Table of density of states near the Fermi level, volume per atom and density for crystals of four elements

With LDA in CP2K, the density of states near the Fermi level, volume per atom and density were calculated for 21 crystals of four elements, and the table collects the results.

<table>
<tr><th>crystal</th><th>DOS within 0.2 eV of the Fermi level (states/eV per atom)</th><th>volume per atom (Å³)</th><th>density (g/cm³)</th></tr>
<tr><td>Ti4AlGaC2 (P-6m2)</td><td>0.32</td><td>13.1</td><td>4.9</td></tr>
<tr><td>Ga2CdSnO6 (P-6m2)</td><td>0.10</td><td>12.3</td><td>6.3</td></tr>
<tr><td>GaBAsN (P3m1)</td><td>0.20</td><td>13.7</td><td>5.1</td></tr>
<tr><td>TiAl2PbO6 (P-3m1)</td><td>0.37</td><td>10.8</td><td>6.2</td></tr>
<tr><td>GaInSb2N4 (Pm)</td><td>0.11</td><td>16.1</td><td>6.3</td></tr>
<tr><td>Al3SbAsN (P3m1)</td><td>0.21</td><td>19.5</td><td>4.1</td></tr>
<tr><td>NiCu4AgSn2 (Pm)</td><td>0.38</td><td>14.0</td><td>9.8</td></tr>
<tr><td>Ga4InSbN4 (R3m)</td><td>0.11</td><td>14.9</td><td>6.4</td></tr>
<tr><td>In4SbP2N (R3m)</td><td>0.11</td><td>24.3</td><td>5.6</td></tr>
<tr><td>Ti4AlSnC2 (P-6m2)</td><td>0.34</td><td>13.7</td><td>5.5</td></tr>
<tr><td>YNi2B2C (I4/mmm)</td><td>0.45</td><td>10.2</td><td>6.5</td></tr>
<tr><td>Sn2INF4 (Pmmm)</td><td>0.69</td><td>22.0</td><td>4.3</td></tr>
<tr><td>B3SbAs2N2 (P3m1)</td><td>0.16</td><td>12.5</td><td>5.5</td></tr>
<tr><td>Al2CuSnS5 (P3m1)</td><td>0.28</td><td>17.5</td><td>4.2</td></tr>
<tr><td>Cr4GaTlC2 (P-6m2)</td><td>0.98</td><td>11.5</td><td>9.2</td></tr>
<tr><td>CdSnSbI (Pmmn)</td><td>0.39</td><td>29.1</td><td>6.8</td></tr>
<tr><td>Na3SbAs2Cl2 (Fmm2)</td><td>0.36</td><td>22.7</td><td>3.8</td></tr>
<tr><td>Si4SnPbC4 (P3m1)</td><td>0.17</td><td>14.1</td><td>5.7</td></tr>
<tr><td>CuSbBr2F2 (P4mm)</td><td>0.12</td><td>18.7</td><td>5.7</td></tr>
<tr><td>Ga2InBi2P (P3m1)</td><td>0.13</td><td>28.6</td><td>6.8</td></tr>
<tr><td>In2TeSeS (R3m)</td><td>0.23</td><td>24.8</td><td>6.3</td></tr>
</table>

The values of density of states near the Fermi level and volume per atom in the table appear unrelated.